## Computed shear modulus, formation energy and longitudinal speed of sound of some crystals that contain magnesium

The table collects calculated shear modulus, formation energy and longitudinal speed of sound for 14 crystals that contain magnesium. The method was SevenNet-0+D3(BJ), and the program SevenNet.

| crystal | structure | shear modulus (GPa) | formation energy (eV/atom) | longitudinal speed of sound (km/s) |
|---|---|---|---|---|
| Mg2SiGeO6 | R3 | 99.87 | -2.547 | 8.478 |
| MgCdSn2O6 | R3 | 54.19 | -1.889 | 5.805 |
| Mg2ZrTi3O10 | Cm | 59.45 | -3.089 | 7.831 |
| Mg2HgSeS2 | Imm2 | 14.89 | -0.997 | 4.026 |
| MgZnSiO4 | Cm | 32.86 | -2.327 | 6.267 |
| MgZnGeO4 | Cm | 27.36 | -1.864 | 5.461 |
| MgCdHg2Te4 | Pm | 7.63 | -0.339 | 2.787 |
| NaMgHI2 | P2/m | 12.69 | -1.011 | 3.374 |
| Mg2GaAgSe4 | I-42m | 13.87 | -0.814 | 3.943 |
| MgCd2HgTe4 | Pm | 8.28 | -0.406 | 2.924 |
| Mg2Zn3Cd2Se7 | R3m | 15.48 | -0.790 | 3.946 |
| MgSiO3 | C2/m | 81.97 | -2.893 | 8.265 |
| MgMnS2 | P-4m2 | 17.11 | -1.083 | 5.424 |
| Mg3ZnCd2Se6 | P1 | 15.03 | -0.915 | 3.996 |

Of all the crystals listed, Mg2SiGeO6 has the highest shear modulus (99.87 GPa) and MgCdHg2Te4 the lowest (7.63 GPa). By and large, shear modulus and longitudinal speed of sound rise together in this table, with a higher shear modulus usually meaning a higher longitudinal speed of sound. Not every pair fits, however. For Mg2Zn3Cd2Se7 and Mg2HgSeS2 the shear modulus is 15.48 GPa and 14.89 GPa, and the longitudinal speed of sound is 3.946 km/s and 4.026 km/s, so the higher shear modulus here goes with the lower longitudinal speed of sound. Among the crystals listed, 3 contain silicon. Their shear modulus averages 71.57 GPa, compared with 22.36 GPa for the others.